Runs in FLEUR with PBEsol gave the band gaps of the 10 crystals that contain potassium listed in the table. The calculations started from structures already relaxed with r2SCAN. Unlike the other columns, the mean atomic mass followed directly from the formula.

```
crystal,structure,mean atomic mass (u),band gap (eV)
KSrZrNbO6,F-43m,41,2.321
KCdF3,cubic perovskite,42,2.959
KTi2BiO6,Fm-3m,44,1.443
K2Y2S3O,Pm,46,2.234
KTaO3,Cmmm,54,2.189
K2ICl,P4/mmm,60,4.162
KZn4As3,P4/mmm,66,0.000
KIrS2,P-3m1,74,1.165
KSn2,cubic Laves,92,0.000
CsK3Au4,Im-3m,130,0.000
```

A larger band gap tended to go with a lower mean atomic mass in this table. One case ran the other way: K2ICl, with the larger band gap (4.162 eV against 1.443 eV for KTi2BiO6), had a mean atomic mass of 60 u, higher than the 44 u of KTi2BiO6.

Calculated with PBEsol, band gaps tend to fall below measured ones.